The volume per atom, basal-plane Drude plasma energy, density and minimum optical phonon frequency shown for these 7 crystals of space group I4/mmm come from PBEsol calculations run in VASP 6.6.1.

```
crystal   volume per atom (Å³)  basal-plane Drude plasma energy (eV)  density (g/cm³)  min. optical phonon at Γ (cm⁻¹)
Al2Ni2Cu                11.914                                   6.1             6.55                           145.04
Cu3Pd                   12.229                                   6.8            10.08                           152.79
Nb3Cu2                  15.291                                   5.4             8.81                           105.83
Ag3Pd                   16.026                                   7.1            11.14                           127.14
Au3Pd                   16.314                                   7.2            17.74                            95.91
TaAl2                   16.367                                   5.9             7.94                           160.58
Zr3Sn                   21.772                                   4.2             7.48                           127.24
```

The highest basal-plane Drude plasma energy is found for Au3Pd and the lowest for Zr3Sn, with 7.2 eV and 4.2 eV. As a rule, the density is higher where the basal-plane Drude plasma energy is higher, with some exceptions. One exception is Al2Ni2Cu. It has a higher basal-plane Drude plasma energy than Nb3Cu2, 6.1 eV against 5.4 eV, but a lower density, 6.55 g/cm³ against 8.81 g/cm³. With almost equal basal-plane Drude plasma energy, 7.1 eV for Ag3Pd and 7.2 eV for Au3Pd, the two differ clearly in density: 11.14 g/cm³ against 17.74 g/cm³. The series Cu3Pd 6.8 eV, Ag3Pd 7.1 eV, Au3Pd 7.2 eV changes a single element down its group, and the basal-plane Drude plasma energy increases throughout. Averaged over the 3 crystals that contain palladium, the basal-plane Drude plasma energy is 7.0 eV, against 5.4 eV for the rest.